For 8 crystals of four elements, I ran PET-OMAD-S calculations in UPET and collected the transverse speed of sound, entropy at 298 K, bulk modulus and shear modulus in the table below.

<table>
<tr><th>crystal</th><th>structure</th><th>transverse speed of sound (km/s)</th><th>entropy at 298 K (J/(K·mol of atoms))</th><th>bulk modulus (GPa)</th><th>shear modulus (GPa)</th></tr>
<tr><td>GaBPN</td><td>P3m1</td><td>5.0</td><td>14.3</td><td>160</td><td>109.5</td></tr>
<tr><td>Sc2GaCu3O6</td><td>C2/m</td><td>3.1</td><td>21.9</td><td>149</td><td>49.5</td></tr>
<tr><td>Li4Zn4As3P</td><td>P-43m</td><td>3.1</td><td>28.7</td><td>61</td><td>44.0</td></tr>
<tr><td>SrCa2BiN</td><td>P4/mmm</td><td>2.9</td><td>35.3</td><td>52</td><td>45.0</td></tr>
<tr><td>Nb2FeRuSb2</td><td>P-4m2</td><td>2.8</td><td>30.2</td><td>172</td><td>68.3</td></tr>
<tr><td>TiCd2SnO6</td><td>R3</td><td>2.6</td><td>22.0</td><td>148</td><td>43.1</td></tr>
<tr><td>K2Li2SeS</td><td>Imma</td><td>2.6</td><td>32.1</td><td>26</td><td>16.4</td></tr>
<tr><td>Mg4AgAu3Sb4</td><td>P-43m</td><td>1.6</td><td>40.4</td><td>68</td><td>20.4</td></tr>
</table>

There is a tendency for the shear modulus to be higher where the transverse speed of sound is higher. An exception to this is Li4Zn4As3P compared with Nb2FeRuSb2. Its transverse speed of sound is higher (3.1 km/s against 2.8 km/s), and still its shear modulus (44.0 GPa) is lower than that of Nb2FeRuSb2 (68.3 GPa). K2Li2SeS sits at the low end with a shear modulus of 16.4 GPa, and GaBPN at the high end with 109.5 GPa.